**The formation energy, volume per atom and density of crystals of space group Pbcn**

For 6 crystals of space group Pbcn I calculated the formation energy, volume per atom and density with SevenNet-0, running the calculations in SevenNet. The results are in the table that follows. The mean atomic mass is given by the formula and does not depend on the calculations.

| crystal | formation energy (eV/atom) | volume per atom (Å³) | density (g/cm³) | mean atomic mass (u) |
|---|---|---|---|---|
| Al2O3 | -2.96 | 8.6 | 4.0 | 20 |
| SiO2 | -2.58 | 7.9 | 4.2 | 20 |
| ZnF2 | -2.27 | 12.0 | 4.8 | 34 |
| Ga2O3 | -1.80 | 9.8 | 6.4 | 37 |
| In2O3 | -1.58 | 12.9 | 7.2 | 56 |
| W2C | -0.19 | 12.7 | 16.6 | 127 |

The volume per atom ranges from 7.9 Å³ for SiO2 to 12.9 Å³ for In2O3. On the whole, the mean atomic mass is higher where the volume per atom is larger, though not in every case. The tendency does not hold for ZnF2 and Ga2O3. The volume per atom of ZnF2 is 12.0 Å³ and that of Ga2O3 is 9.8 Å³, but the mean atomic mass of ZnF2, 34 u, is lower than the 37 u of Ga2O3. The series Al2O3 8.6 Å³, Ga2O3 9.8 Å³, In2O3 12.9 Å³ differs in a single element, taken from successive rows of one group, and the volume per atom grows from each member to the next.